# Calculated minimum direct gap and effective electron mass for crystals of three elements

The numbers in this table are calculated, not measured: minimum direct gap and effective electron mass for 9 crystals of three elements, from PBEsol runs in Quantum ESPRESSO 7.5. Before these calculations, all structures had been relaxed with PBE.

```
crystal     structure  minimum direct gap (eV)  electron mass (mₑ)
TiSiC2           P3m1                    1.307               0.889
KBrO3             R3m                    3.838               0.850
HfWO5          Pmn2_1                    0.968               0.744
K2PtC2          P-3m1                    0.919               0.252
La5ScO9            R3                    3.861               1.108
VCoSi    half-Heusler                    1.030               0.352
Y2Si2O7          C2/m                    4.745               0.505
RuOsAs4          P2/m                    0.737               0.317
ScInN2             Cm                    1.402               0.471
```

The effective electron mass runs from 0.252 mₑ for K2PtC2 up to 1.108 mₑ for La5ScO9. On the whole, crystals with a larger effective electron mass also have a larger minimum direct gap, though not every pair follows this. TiSiC2 and Y2Si2O7 don't fit this. The effective electron mass of TiSiC2 is larger (0.889 mₑ vs. 0.505 mₑ), but its minimum direct gap of 1.307 eV is smaller than the 4.745 eV of Y2Si2O7. Likewise for HfWO5 and ScInN2: with 0.744 mₑ against 0.471 mₑ, HfWO5 has the larger effective electron mass, yet HfWO5 is the one whose minimum direct gap is smaller (0.968 eV vs. 1.402 eV). Mean effective electron mass: 0.802 mₑ for the 4 crystals that contain oxygen, 0.456 mₑ for all others.